**Computed gap between filled and empty levels, distance to the site's neighbours and change in volume per atom for a set of point defects in crystals that contain silicon**

For 10 point defects in crystals that contain silicon, the gap between filled and empty levels, distance to the site's neighbours and change in volume per atom were calculated with r2SCANh in the unnamed code. The results follow.

```
crystal     crystal structure                      defect  gap between filled and empty levels (eV)  mean distance to neighbours (Å)  change in volume (%)
Sr3SiO                   Pnma   S-doped, cell of 40 atoms                                       1.2                           2.7998                   4.2
WSi2                   P6_222  Ge-doped, cell of 27 atoms                                       0.5                           2.6372                   0.7
Si3N4                  P6_3/m                    4.17% Nb                                       1.8                           1.9727                   1.8
ZnAg2SiO4                  Pc  Hg-doped, cell of 32 atoms                                       1.6                           2.2161                   2.4
BaSi2                    Pnma                    6.25% Cl                                       0.8                           3.1543                   0.7
SiO2                    I-42d                    12.5% Fe                                       1.9                           1.7562                   0.5
ZnCu2SiSe4             Pmn2_1                    12.5% Cd                                       1.6                           2.6318                   0.8
SiC               zinc blende   O-doped, cell of 54 atoms                                       0.6                           2.0047                  -0.2
MgSiN2                 Pna2_1                    12.5% Sb                                       1.3                           2.4016                   3.7
Si2N2O                 Cmc2_1  Mo-doped, cell of 60 atoms                                       2.9                           1.9349                   1.5
```

- A larger gap between filled and empty levels generally goes with a smaller distance to the site's neighbours.
- The trend does not hold for ZnCu2SiSe4 with 12.5% Cd against O-doped SiC. Although ZnCu2SiSe4 with 12.5% Cd has a larger gap between filled and empty levels, 1.6 eV compared with 0.6 eV, its distance to the site's neighbours of 2.6318 Å is larger than the 2.0047 Å of O-doped SiC.
- BaSi2 with 6.25% Cl and Ge-doped WSi2 form a further exception. Although BaSi2 with 6.25% Cl has a larger gap between filled and empty levels (0.8 eV, compared with 0.5 eV for Ge-doped WSi2), its distance to the site's neighbours is larger: 3.1543 Å, compared with 2.6372 Å.
- The largest distance to the site's neighbours in the table belongs to BaSi2 with 6.25% Cl (3.1543 Å), the smallest to SiO2 with 12.5% Fe (1.7562 Å).